Computed volume per atom, band gap and minimum optical phonon frequency for a set of crystals of space group P-3m1

Calculations with optB88-vdW in CP2K 2026.2 gave the volume per atom, band gap and minimum optical phonon frequency of the 9 crystals of space group P-3m1 shown below.

| crystal | volume per atom (Å³) | band gap (eV) | min. optical phonon at Γ (cm⁻¹) |
|---|---|---|---|
| Al2Ge2Te5 | 28.61 | 0.0 | -74 |
| GeSn2Te2Se | 30.55 | 0.2 | -67 |
| ZrSeS | 24.23 | 0.6 | 25 |
| PtSnTe4 | 29.59 | 0.0 | 29 |
| Zr3HfSe8 | 25.81 | 0.4 | 57 |
| Al3Pd2 | 16.30 | 0.0 | 129 |
| Al3Ru2 | 15.64 | 0.0 | 143 |
| ZrTaN2 | 11.67 | 0.0 | 145 |
| YAl2Si2 | 20.16 | 0.0 | 146 |

The minimum optical phonon frequency ranges from -74 cm⁻¹ for Al2Ge2Te5 to 146 cm⁻¹ for YAl2Si2. Crystals with a larger volume per atom tend to have a lower minimum optical phonon frequency.

YAl2Si2 and Al3Ru2 depart from this. YAl2Si2 has the larger volume per atom (20.16 Å³ against 15.64 Å³), yet its minimum optical phonon frequency is higher (146 cm⁻¹ against 143 cm⁻¹). The 3 crystals that contain tellurium have a mean minimum optical phonon frequency of -37 cm⁻¹, against 108 cm⁻¹ for the others.

In the table below, a negative frequency stands for an imaginary one. Any such mode shows that the structure, as given, is not stable.